# Sheets that contain selenium: calculated ionisation energy and electron affinity

This memo covers 10 sheets that contain selenium. For each one the table gives the ionisation energy and electron affinity, calculated with PBE in GPAW 26.7.0. The geometries come from an earlier relaxation with PBEsol.

| crystal | ionisation energy (eV) | electron affinity (eV) |
|---|---|---|
| Zr3Se2S4 | 6.1 | 5.2 |
| GeSnSe2S2 | 6.0 | 5.6 |
| Zr2SeS3 | 5.9 | 5.3 |
| GaIn3Se4 | 5.7 | 4.7 |
| As4SeS5 | 5.6 | 3.8 |
| ZrSe2 | 5.5 | 5.1 |
| Bi3SbTe4Se2 | 5.4 | 4.6 |
| WSeS | 5.3 | 3.6 |
| Zr8Te3Se5S8 | 5.1 | 5.0 |
| MgBi2Se4 | 4.9 | 3.9 |

The data show a positive link between ionisation energy and electron affinity, although some crystals may not follow it. Not every crystal fits. Compared with Zr8Te3Se5S8, As4SeS5 has a higher ionisation energy (5.6 eV versus 5.1 eV) but a smaller electron affinity (3.8 eV versus 5.0 eV). Crystals that contain zirconium (4 of them) average 5.2 eV in electron affinity, while the remaining ones average 4.4 eV.